## Values of density and volume per atom for crystals of three elements

Here you'll find 12 crystals of three elements. For each, the density and volume per atom were calculated with SevenNet-0 in SevenNet 0.13.0.

```
crystal  structure  density (g/cm³)  volume per atom (Å³)
Li2SO4      P2_1/c             2.11                 12.33
Si6GeSn      P-42m             3.38                 22.11
HfTi3O8         Pm             3.45                 18.06
Si7GeC8       P3m1             3.54                 10.71
KInS2         R-3m             3.65                 24.80
MgCdTe2       P3m1             4.60                 35.40
TiVP2         Imm2             4.63                 14.42
Cu2AsBr       P3m1             5.68                 20.59
SrRuO3      P4/mbm             6.26                 12.56
TaAlO4        C2/c             7.81                  9.64
BaPbO3        Imma             7.89                 16.52
InNi2Sb     Pmn2_1             8.87                 16.57
```

There is no clear connection between the density and the volume per atom for these crystals. The density follows from two numbers: the mean atomic mass and the volume per atom. Divide the first (in u) by the second (in Å³) and multiply by 1.6605 to get g/cm³.